### Table of minimum direct gaps for crystals that contain oxygen

This table holds calculated values of the minimum direct gaps for 18 crystals that contain oxygen. The calculations were done in GPAW 26.7.0 at the HSE06@PBE level. The crystal structures used here had been relaxed beforehand with PBE. Unlike the other columns, the mean atomic mass needs no calculation of the crystal. The formula fixes it.

```
crystal                    minimum direct gap (eV)  mean atomic mass (u)
Cd3SiO5 (P4/nmm)                             2.342                 49.48
GaInCdO4 (Imma)                              2.421                 51.56
BaSrBi4O12 (P2/m)                            2.565                 69.60
AlInCdO4 (Imma)                              2.869                 45.46
GaAgO2 (P6_3/mmc)                            3.185                 52.40
KSn2BiO6 (Amm2)                              3.383                 58.15
Sr2SO (R-3m)                                 4.077                 55.82
AgNO3 (R3m)                                  4.131                 33.97
Li2TaNbO6 (P4/m)                             4.227                 38.37
LiAgSO4 (P6_3)                               4.594                 30.12
NaTaO3 (cubic perovskite)                    4.804                 50.39
Y3Al2GaO9 (P-3m1)                            4.975                 35.63
K2TaNbO6 (P-31c)                             5.819                 44.80
MgZnAl4O8 (F-43m)                            6.139                 23.26
LaOF (R-3m)                                  6.644                 57.97
Si3CO8 (Fmm2)                                7.101                 18.69
SiO2 (P4_2/mnm)                              7.158                 20.03
AlNO4 (P3_221)                               7.620                 17.50
```

- Crystals with a higher mean atomic mass mostly have a smaller minimum direct gap, although this is a tendency rather than a strict rule.
- Not every pair follows this. Although LaOF has a higher mean atomic mass than AgNO3 (57.97 u against 33.97 u), its minimum direct gap is larger (6.644 eV against 4.131 eV).
- AlNO4 has the largest minimum direct gap of the table, 7.620 eV. At the other end is Cd3SiO5, with 2.342 eV.
- The mean atomic mass of AlInCdO4 (45.46 u) is close to that of K2TaNbO6 (44.80 u). Their minimum direct gap, however, is quite different, 2.869 eV for AlInCdO4 and 5.819 eV for K2TaNbO6.

We should keep in mind that these results do not show whether each crystal can be made. Some are known only from calculations.